### Notes on effective electron mass and band gap of crystals that contain chlorine

I ran revPBE calculations in FLEUR MaX-R8.1 for 7 crystals that contain chlorine and collected their effective electron mass and band gap in the table below. I did not relax the structures with the method used for these numbers. They were relaxed with PBE first. The mean atomic mass in the table is not a calculated result. It follows from the formula.

```
crystal	structure	electron mass (mₑ)	mean atomic mass (u)	band gap (eV)
CaClF	P4/nmm	0.72	32	5.772
Li4Br3Cl	Pm-3m	0.38	38	5.362
Na4Br3Cl	Pm-3m	0.35	46	4.527
Rb2PdCl6	Fm-3m	0.91	54	1.349
Cs2PdCl6	Fm-3m	1.19	65	1.495
Ag4Br3Cl	Pm-3m	0.22	88	0.768
TlCl	zinc blende	0.74	120	3.418
```

CaClF has the largest band gap in the table, 5.772 eV, and Ag4Br3Cl has the smallest band gap, 0.768 eV. Sorting by band gap roughly reverses the order by mean atomic mass, since larger band gaps tend to come with lower mean atomic masses. TlCl and Rb2PdCl6 go against this. TlCl has the larger band gap of the two, 3.418 eV compared with 1.349 eV, but its mean atomic mass, 120 u, is higher than the 54 u of Rb2PdCl6.